Poisson's ratio, mean nearest-neighbour distance and density of crystals of space group Imm2

Each row is one of 12 crystals of space group Imm2, and the columns give its Poisson's ratio, mean nearest-neighbour distance and density as calculated with MACE-MPA-0 using MACE.

```
crystal       Poisson's ratio  mean nearest-neighbour distance (Å)  density (g/cm³)
LaYAl2O6               0.2579                               2.0009            5.785
TiMo3N2                0.3429                               2.0997            8.313
Co2Ni2RuSi10           0.3803                               2.3365            5.035
GaIn2AsP2              0.3075                               2.4755            4.710
TaReTe2S2              0.3339                               2.5194            8.165
Al2In3As5              0.3181                               2.5402            4.766
AlGa4Sb3As2            0.2747                               2.5525            5.013
FeCoPt                 0.3252                               2.5992           13.028
GaIn2Sb2As             0.3039                               2.7052            5.377
Zn2Hg3Te5              0.3121                               2.7532            6.703
TaNbSb2                0.2932                               2.8054            9.980
La3Lu                  0.3268                               3.6495            7.007
```

There is no clear tendency between density and Poisson's ratio among these crystals.